**Computed work function, surface energy, density of states near the Fermi level and mean nearest-neighbour distance across films with (001) faces**

Calculated work function, surface energy, density of states near the Fermi level and mean nearest-neighbour distance for 6 films with (001) faces (RPBE, SIESTA).

| crystal | crystal structure | film | work function (eV) | surface energy (J/m²) | DOS within 0.2 eV of the Fermi level (states/eV per atom) | mean nearest-neighbour distance (Å) |
|---|---|---|---|---|---|---|
| Ti2N(001) | rutile | 7.6 Å | 2.488 | 2.6 | 0.934 | 2.0228 |
| TiNiSi2(001) | Pmmn | 9.7 Å | 3.249 | 1.1 | 0.708 | 2.3981 |
| VO2(001) | P4_2/mnm | 7.1 Å | 4.776 | 1.1 | 0.440 | 1.8430 |
| NiSi(001) | Pmmn | 18.7 Å | 4.534 | 1.8 | 0.391 | 2.3786 |
| Ti7C2N5(001) | C2/m | 13.2 Å | 2.604 | 2.0 | 0.355 | 2.0563 |
| ZrN(001) | rock salt | 11.5 Å | 1.962 | 1.3 | 0.350 | 2.2654 |

The largest mean nearest-neighbour distance in the table is that of TiNiSi2(001) (2.3981 Å), the smallest that of VO2(001) (1.8430 Å). The mean nearest-neighbour distance does not follow the surface energy in any obvious way across these crystals.